## Calculated minimum direct gap, density and volume per atom of crystals that contain scandium

Calculations with MS1, run in VASP, supply the minimum direct gap, density and volume per atom of the 7 crystals that contain scandium in the table.

\begin{tabular}{lrrr}
\hline
crystal & minimum direct gap (eV) & density (g/cm³) & volume per atom (Å³) \\
\hline
Sc2Ge2O7 (C2/m) & 4.98 & 4.1 & 12.7 \\
YSc3InN5 (R3m) & 1.76 & 5.5 & 12.4 \\
Sc3InN4 (Cmmm) & 1.29 & 5.3 & 11.9 \\
Sc3GaInN5 (R3m) & 2.20 & 5.7 & 11.4 \\
Sc3AlInN5 (R3m) & 2.12 & 5.2 & 11.2 \\
Sc3GaN4 (Cmmm) & 1.04 & 4.9 & 11.2 \\
Sc3AlN4 (Cmmm) & 0.77 & 4.2 & 10.8 \\
\hline
\end{tabular}

- Crystals with a larger volume per atom tend to have a larger minimum direct gap as well.
- YSc3InN5 and Sc3GaInN5 run against this trend: YSc3InN5 has the larger volume per atom (12.4 Å³ against 11.4 Å³), yet its minimum direct gap is smaller, 1.76 eV against 2.20 eV.
- Sc2Ge2O7 has the largest minimum direct gap in the table, 4.98 eV, and Sc3AlN4 the smallest, 0.77 eV.